All of the numbers in the following table come from calculations with PBEsol, run in GPAW 26.7.0. They give the net spin moment per atom and degree of spin polarisation near the Fermi level of 6 crystals that contain molybdenum.

```
crystal       structure  net moment per atom (μB)  degree of spin polarisation (%)
VMoSi      half-Heusler                     0.345                             9.23
MoP         zinc blende                     0.403                            21.28
CrMoBiSb3            Pm                     0.522                            22.75
MoO2           P4_2/mnm                     0.619                            32.23
MnMoO4             Cmmm                     0.395                            40.40
BaMoB2O6            R-3                     0.200                           100.00
```

Reading down the column, we find that the degree of spin polarisation near the Fermi level is highest for BaMoB2O6, at 100.00 %, and lowest for VMoSi, at 9.23 %. For these crystals, the degree of spin polarisation near the Fermi level varies without any clear link to the net spin moment per atom. The mean degree of spin polarisation near the Fermi level is 57.54 % for the 3 crystals that contain oxygen and 17.75 % for the crystals that remain.